## Bulk modulus, formation energy, volume per atom and Young's modulus of crystals that contain sulfur

This table covers bulk modulus, formation energy, volume per atom and Young's modulus for 6 crystals that contain sulfur. The numbers come from calculations. They were run in UPET with PET-OMAD-S.

```
crystal       structure  bulk modulus (GPa)  formation energy (eV/atom)  volume per atom (Å³)  Young's modulus (GPa)
Sr3PbS4           Pm-3m                52.0                       -1.80                 26.41                   75.7
MgSnPb4Se4S2       P2/m                52.5                       -0.63                 25.80                   66.6
AlInS3               Cc                26.1                       -0.79                 23.75                   42.0
Pt2TeS           P2_1/m                73.8                       -0.29                 20.23                   73.6
AlInS3              R-3                87.6                       -0.83                 19.43                   94.8
Hf2W2PbS6        P4/mmm               102.7                       -0.72                 19.07                  123.5
```

The bulk modulus and the Young's modulus tend to rise together. A higher bulk modulus usually comes with a higher Young's modulus. Some crystals may not follow. An exception is MgSnPb4Se4S2 compared with Sr3PbS4. Its bulk modulus is higher: 52.5 GPa versus 52.0 GPa. Its Young's modulus is lower: 66.6 GPa versus 75.7 GPa. Hf2W2PbS6 has the highest Young's modulus in the table, at 123.5 GPa. AlInS3 (Cc) has the lowest, at 42.0 GPa.